## Results for films that contain hafnium: surface energy and ionisation energy

The surface energy and ionisation energy shown here for 10 films that contain hafnium come from PBEsol calculations run in GPAW 26.7.0.

| crystal | crystal structure | film | surface energy (J/m²) | ionisation energy (eV) |
|---|---|---|---|---|
| HfWN2O2(010) | Pc | 10.1 Å | 0.571 | 7.21 |
| HfMoO5(100) | Pmn2_1 | 3.8 Å | 0.475 | 6.77 |
| HfGeO4(100) | I-4m2 | 7.7 Å | 1.008 | 6.68 |
| ZrHfO4(010) | P2_1/m | 3.6 Å | 0.995 | 6.13 |
| BaSrHf2O6(100) | I-42m | 8.7 Å | 1.357 | 5.89 |
| HfTeO(11-20) | P3m1 | 7.1 Å | 0.482 | 5.70 |
| Zr2HfS6(11-20) | P-3m1 | 4.7 Å | 0.108 | 5.08 |
| Y2HfSiO7(010) | Cm | 4.6 Å | 1.315 | 4.81 |
| Y2HfO5(001) | Cmcm | 10.8 Å | 1.383 | 4.46 |
| BaHfN2(11-20) | R3m | 3.6 Å | 0.559 | 3.22 |

Sorting by surface energy doesn't bring the ionisation energy into any clear order here.